Formation energy, Debye temperature, maximum zone-centre phonon frequency without LO shift and volume per atom across crystals of space group C2/m

Using UPET 0.3.1 with PET-OMat-S, we obtained the formation energy, Debye temperature, maximum zone-centre phonon frequency without LO shift and volume per atom of 13 crystals of space group C2/m, listed in the table below.

```
crystal    formation energy (eV/atom)  elastic Debye temperature (K)  max. phonon at Γ, no LO shift (cm⁻¹)  volume per atom (Å³)
Ti5VC6                          −0.81                            905                                 715.5                 9.974
TaPb2BiS6                       −0.53                            192                                 379.7                25.419
TiAl6Mo                         −0.36                            613                                 364.8                15.415
TaW2Si6                         −0.35                            545                                 407.3                14.026
Co3AuSn4                        −0.07                            246                                 219.8                18.536
LiPSe2                          −0.50                            218                                 381.8                21.593
Ca5SeS4                         −2.13                            413                                 265.3                23.996
TaNbV2C4                        −0.49                            690                                 672.6                10.219
Cu3Ru                            0.20                            361                                 247.4                12.492
Ir3RuSi8                        −0.45                            323                                 364.1                15.607
In2WMoAs2                        0.28                            282                                 209.1                18.257
Co3Ni2                           0.00                            487                                 258.0                10.796
La4Ga2N5                        −0.98                            301                                 672.2                17.959
```

- In most pairs of crystals, the one with the larger volume per atom has the lower Debye temperature.
- Compare Ca5SeS4 and In2WMoAs2: the volume per atom is 23.996 Å³ for Ca5SeS4 and 18.257 Å³ for In2WMoAs2, while the Debye temperature is 413 K and 282 K. Against the tendency, the Debye temperature of Ca5SeS4 is higher.
- The comparison of TiAl6Mo with Cu3Ru gives one more exception. With 15.415 Å³, the volume per atom of TiAl6Mo is larger than the 12.492 Å³ of Cu3Ru, but the Debye temperature of TiAl6Mo is higher, 613 K against 361 K.
- TiAl6Mo and Ir3RuSi8 have nearly the same volume per atom, 15.415 Å³ and 15.607 Å³, but clearly different Debye temperatures, 613 K and 323 K.
- Of all entries, Ti5VC6 has the highest Debye temperature, 905 K, and TaPb2BiS6 the lowest, 192 K.

These results say nothing about whether every crystal here can be made. Some of them exist only on paper.